# Crystals of three elements: effective electron mass, longitudinal speed of sound, transverse speed of sound and Poisson's ratio

Calculations with rSCAN, run in GPAW 26.7.0, provide the effective electron mass, longitudinal speed of sound, transverse speed of sound and Poisson's ratio of the 6 crystals of three elements in the table below.

| crystal | structure | electron mass (mₑ) | longitudinal speed of sound (km/s) | transverse speed of sound (km/s) | Poisson's ratio |
|---|---|---|---|---|---|
| TiNiGe | half-Heusler | 0.93 | 6.54 | 3.75 | 0.255 |
| NaLiS | half-Heusler | 0.35 | 5.61 | 2.94 | 0.311 |
| TiPdGe | half-Heusler | 1.17 | 5.53 | 2.76 | 0.334 |
| RbKTe | half-Heusler | 0.31 | 2.71 | 1.44 | 0.305 |
| NaLi3I4 | Pm-3m | 0.31 | 3.03 | 1.78 | 0.237 |
| Al4AsP3 | I-42m | 0.31 | 7.53 | 4.30 | 0.258 |

The transverse speed of sound ranges from 1.44 km/s for RbKTe to 4.30 km/s for Al4AsP3. The order by transverse speed of sound and the order by longitudinal speed of sound agree for every crystal in the table.